**Results for films that contain germanium: work function and density of states near the Fermi level**

We report the calculated work function and density of states near the Fermi level of 13 films that contain germanium. All values come from RPBE runs in VASP. The crystal structures were relaxed beforehand with PBE.

```
crystal	crystal structure	film	work function (eV)	DOS within 0.2 eV of the Fermi level (states/eV per atom)
CoNiGe2(010)	Pmn2_1	5.3 Å	4.509	1.06
W3Si4Ge2(010)	C2/m	4.6 Å	4.453	0.75
MgMnGe(100)	P4/nmm	7.8 Å	4.062	0.75
TiSiGe(001)	C2/c	8.7 Å	3.679	0.74
SiGe2C(11-20)	P3m1	5.4 Å	4.880	0.59
TiNiSiGe(100)	Pmn2_1	7.7 Å	4.187	0.57
MoSiGe(100)	Cmmm	9.3 Å	4.108	0.56
TiTaSi3Ge(100)	C2	6.4 Å	4.131	0.54
Ni2SiGe(010)	Pmc2_1	11.5 Å	4.178	0.50
TaCo3Ir3Si3Ge2(100)	–	14 Å, Ta at the surface	3.914	0.46
NaAlGe(100)	P4/nmm	6.3 Å	3.587	0.31
Pt2SiGe(100)	Pmma	7.5 Å	4.724	0.30
SiGe2Pb(11-20)	R3m	6.3 Å	4.078	0.27
```

The work function spans from 3.587 eV for NaAlGe(100) to 4.880 eV for SiGe2C(11-20). The data give no clear link between the density of states near the Fermi level and the work function.